**Calculated minimum direct gap, effective electron mass and effective hole mass for crystals that contain arsenic**

Here are 14 crystals that contain arsenic with their minimum direct gap, effective electron mass and effective hole mass. These values come from SCAN calculations run in VASP. The crystal structures were relaxed beforehand with PBEsol, not with the method used for these values. The mean atomic mass is listed for reference. It is fixed by the composition, not computed.

```
crystal	structure	minimum direct gap (eV)	electron mass (mₑ)	hole mass (mₑ)	mean atomic mass (u)
Al2BAsN4	Cm	1.98	1.13	1.02	24
SnAsO3	Fm-3m	1.14	0.23	1.01	48
Al2AsP	R3m	2.59	0.32	0.30	40
AlBAsN	R3m	1.01	0.35	0.30	32
Al5InAs4P2	Pmm2	1.67	0.31	0.28	51
Al2SbAs	P3m1	0.75	0.16	0.27	63
Al3In2As2P3	R3m	1.92	0.36	0.27	55
B5SbAs2P2	I-4m2	0.54	0.33	0.26	39
Al2Ga3As2P3	R3m	1.55	0.36	0.25	51
Al3GaSb2As2	Cmm2	0.72	0.13	0.19	68
AlInAs2	Pmn2_1	1.00	0.08	0.18	73
Al2Ga5As6P	R3m	1.09	0.07	0.15	63
AlGaInAs3	Pmm2	0.72	0.06	0.13	73
Ga5SbAs2P2	I-4m2	0.72	0.06	0.13	68
```

Looking down the columns, crystals with a larger effective electron mass usually show a lower mean atomic mass. Compare Al3In2As2P3 with Al2AsP. Although Al3In2As2P3 has the larger effective electron mass, 0.36 mₑ against 0.32 mₑ, its mean atomic mass of 55 u is higher than that of Al2AsP, 40 u. A further case is Al2Ga3As2P3 against B5SbAs2P2. With 0.36 mₑ against 0.33 mₑ, Al2Ga3As2P3 has the larger effective electron mass, but its mean atomic mass is higher: 51 u against 39 u.